### Results for crystals of two elements: minimum optical phonon frequency, maximum zone-centre phonon frequency without LO shift and Young's modulus

The table lists the minimum optical phonon frequency, maximum zone-centre phonon frequency without LO shift and Young's modulus of 8 crystals of two elements, calculated with PBEsol in Quantum ESPRESSO 7.5.

```
crystal     structure  min. optical phonon at Γ (cm⁻¹)  max. phonon at Γ, no LO shift (cm⁻¹)  Young's modulus (GPa)
Be2B     antifluorite                            500.3                                 706.2                 273.02
Al2Cu    antifluorite                            267.4                                 287.9                 151.49
HfW2      cubic Laves                            132.2                                 276.6                 260.50
TiMo3           Pm-3n                            122.3                                 289.5                 191.41
CaSi2        I4_1/amd                            114.6                                 471.9                  88.59
V3Sn            Pm-3n                             92.2                                 264.4                  28.53
BaPd2     cubic Laves                             83.0                                 200.9                  86.37
NaP3             R-3m                             55.4                                 744.4                   4.67
```

In most cases, the minimum optical phonon frequency is higher where the Young's modulus is higher. The trend does not hold for HfW2 and Al2Cu. Although the Young's modulus of HfW2 is higher (260.50 GPa versus 151.49 GPa), its minimum optical phonon frequency, 132.2 cm⁻¹, is lower than that of Al2Cu, 267.4 cm⁻¹. Be2B has the highest Young's modulus in the table at 273.02 GPa, while NaP3 has the lowest at 4.67 GPa.